### Crystals that contain oxygen: volume per atom and Young's modulus

Calculated volume per atom and Young's modulus of 12 crystals that contain oxygen are given below. Method: MACE-MPA-0. Program: MACE.

```json
[
  {"crystal": "La4Zr3O12", "structure": "R-3", "volume per atom (Å³)": 14.1, "Young's modulus (GPa)": 172.51},
  {"crystal": "HfTiV2O8", "structure": "Pmmm", "volume per atom (Å³)": 11.1, "Young's modulus (GPa)": 223.81},
  {"crystal": "HfCoO3", "structure": "R3c", "volume per atom (Å³)": 11.9, "Young's modulus (GPa)": 177.18},
  {"crystal": "Hf2ZnHgO6", "structure": "R3", "volume per atom (Å³)": 13.0, "Young's modulus (GPa)": 78.75},
  {"crystal": "SrGdCuO4", "structure": "I4mm", "volume per atom (Å³)": 12.8, "Young's modulus (GPa)": 160.01},
  {"crystal": "La2ScGaO6", "structure": "Fm-3m", "volume per atom (Å³)": 12.7, "Young's modulus (GPa)": 120.25},
  {"crystal": "YScTa2O8", "structure": "P2", "volume per atom (Å³)": 12.6, "Young's modulus (GPa)": 141.95},
  {"crystal": "ZrNbPb2O6", "structure": "I4mm", "volume per atom (Å³)": 14.8, "Young's modulus (GPa)": 76.85},
  {"crystal": "Li3SbO4", "structure": "Pmn2_1", "volume per atom (Å³)": 12.1, "Young's modulus (GPa)": 79.90},
  {"crystal": "Li2TiCoO4", "structure": "P-1", "volume per atom (Å³)": 9.2, "Young's modulus (GPa)": 169.26},
  {"crystal": "IrMo3O8", "structure": "P2/m", "volume per atom (Å³)": 11.9, "Young's modulus (GPa)": 184.24},
  {"crystal": "LaZn3O4", "structure": "P-43m", "volume per atom (Å³)": 14.9, "Young's modulus (GPa)": 50.22}
]
```

The volume per atom of LaZn3O4, 14.9 Å³, is the largest in the table. That of Li2TiCoO4, 9.2 Å³, is the smallest. Volume per atom and Young's modulus tend to move in opposite directions: where volume per atom is larger, Young's modulus is mostly lower. The tendency does not hold for La4Zr3O12 and Li3SbO4. Although the volume per atom of La4Zr3O12 (14.1 Å³) is larger than that of Li3SbO4 (12.1 Å³), its Young's modulus (172.51 GPa) is higher than that of Li3SbO4 (79.90 GPa). The 3 crystals that contain lanthanum have a mean volume per atom of 13.9 Å³, the others one of 12.2 Å³. Although Hf2ZnHgO6 and SrGdCuO4 are nearly equal in volume per atom, at 13.0 Å³ and 12.8 Å³, their Young's modulus differs clearly, at 78.75 GPa and 160.01 GPa.